This memo covers 9 crystals that contain barium. Their volume per atom and density were calculated with VASP using PBE, and the results are tabulated below. The mean atomic mass is not a calculated result: it follows directly from the chemical formula.

```
crystal     structure  volume per atom (Å³)  density (g/cm³)  mean atomic mass (u)
BaMg2H3         P-3m1                  15.8              3.3                 31.49
BaBi2O3        P6/mmm                  19.5              8.6                100.55
Ba2ZnP2          Immm                  29.6              4.5                 80.40
BaSi             Cmcm                  32.0              4.3                 82.71
BaSc4           Pm-3m                  33.4              3.2                 63.43
BaBr          WC type                  38.9              4.6                108.62
Ba2Y     antifluorite                  61.4              3.3                121.19
Ba4Y            Im-3m                  66.4              3.2                127.65
Cs2Ba    antifluorite                 124.5              1.8                134.38
```

Cs2Ba shows the largest volume per atom in the table, at 124.5 Å³, whilst BaMg2H3 shows the smallest, at 15.8 Å³. Crystals whose mean atomic mass is higher mostly show a larger volume per atom as well. This does not hold for every pair. BaBi2O3 has the higher mean atomic mass (100.55 u against 63.43 u for BaSc4), yet its volume per atom is smaller: 19.5 Å³ against 33.4 Å³.